# Table of layer spacing and band gap for sheets that contain zinc

VASP was used to calculate layer spacing and band gap at the r2SCAN+D3(BJ) level for 11 sheets that contain zinc, and the table reports the values obtained.

```
crystal                     form  layer spacing (Å)  band gap (eV)
ZnSnTe2     parallel, Te over Zn             8.4448            0.3
Zn3SiSe                 2 layers             6.9978            0.0
Zn2PBr                  2 layers             6.8682            0.4
MgZnI4                  2 layers             6.8248            2.5
ZnPS3                   2 layers             6.4657            2.7
TiZnAs2S8               2 layers             6.1357            0.6
ZnCdBr2Cl2              2 layers             6.1238            4.0
Zn3CdCl8                2 layers             5.8909            4.9
ZnGeCl6                 2 layers             5.8847            3.0
ZnSn5O6                 2 layers             4.8538            1.4
ZnCdH4O4                2 layers             4.5772            2.7
```

A larger band gap is mostly accompanied by a smaller layer spacing. ZnCdBr2Cl2 and ZnSn5O6 deviate from this tendency. ZnCdBr2Cl2 has the larger band gap of the two (4.0 eV against 1.4 eV), yet its layer spacing is larger than that of ZnSn5O6 (6.1238 Å against 4.8538 Å). The 3 crystals that contain cadmium have a mean layer spacing of 5.5306 Å. The others have a mean of 6.5594 Å. Layer spacing ranges from 4.5772 Å for ZnCdH4O4 to 8.4448 Å for ZnSnTe2.